### Calculated density of states near the Fermi level and change in volume per atom of point defects in crystals that contain hafnium

The following 12 point defects in crystals that contain hafnium were calculated with r2SCAN+D3(BJ)-ATM, using the unnamed plane-wave code. For each crystal the table shows the density of states near the Fermi level and change in volume per atom.

```json
[
  {"crystal": "Zr4Hf", "crystal structure": "P-6m2", "defect": "25% Y", "DOS within 0.4 eV of the Fermi level (states/eV per atom)": 0.96, "change in volume (%)": 1.704},
  {"crystal": "Hf5Te4", "crystal structure": "I4/m", "defect": "Cl-doped, cell of 27 atoms", "DOS within 0.4 eV of the Fermi level (states/eV per atom)": 0.51, "change in volume (%)": -1.455},
  {"crystal": "HfTi4N5", "crystal structure": "R-3m", "defect": "20% S", "DOS within 0.4 eV of the Fermi level (states/eV per atom)": 0.48, "change in volume (%)": 10.235},
  {"crystal": "Hf3MoN4", "crystal structure": "Pmn2_1", "defect": "16.7% Nb", "DOS within 0.4 eV of the Fermi level (states/eV per atom)": 0.34, "change in volume (%)": -1.396},
  {"crystal": "Hf4Ti3N7", "crystal structure": "R-3m", "defect": "3.57% O", "DOS within 0.4 eV of the Fermi level (states/eV per atom)": 0.34, "change in volume (%)": 0.110},
  {"crystal": "HfTiSi2Ge2", "crystal structure": "F222", "defect": "12.5% Sc", "DOS within 0.4 eV of the Fermi level (states/eV per atom)": 0.32, "change in volume (%)": 0.112},
  {"crystal": "Zr3HfNb2N6", "crystal structure": "P-6m2", "defect": "8.33% Sn", "DOS within 0.4 eV of the Fermi level (states/eV per atom)": 0.32, "change in volume (%)": 0.791},
  {"crystal": "Hf3TaNb2N6", "crystal structure": "P3m1", "defect": "5.56% S", "DOS within 0.4 eV of the Fermi level (states/eV per atom)": 0.30, "change in volume (%)": 2.506},
  {"crystal": "ZrHfTi2Si8", "crystal structure": "Cm", "defect": "25% Ta", "DOS within 0.4 eV of the Fermi level (states/eV per atom)": 0.29, "change in volume (%)": 0.426},
  {"crystal": "Hf3Te2S4", "crystal structure": "P3m1", "defect": "Ta-doped, cell of 36 atoms", "DOS within 0.4 eV of the Fermi level (states/eV per atom)": 0.27, "change in volume (%)": -1.241},
  {"crystal": "Hf4InN3", "crystal structure": "P6_3/mmc", "defect": "C-doped, cell of 48 atoms", "DOS within 0.4 eV of the Fermi level (states/eV per atom)": 0.22, "change in volume (%)": 0.307},
  {"crystal": "HfB2", "crystal structure": "P6/mmm", "defect": "S-doped, cell of 54 atoms", "DOS within 0.4 eV of the Fermi level (states/eV per atom)": 0.17, "change in volume (%)": 1.137}
]
```

Of all the crystals listed, Zr4Hf with 25% Y has the highest density of states near the Fermi level, at 0.96 states/eV per atom. The lowest value belongs to S-doped HfB2, at 0.17 states/eV per atom. In this table there is no clear relation between the change in volume per atom and the density of states near the Fermi level.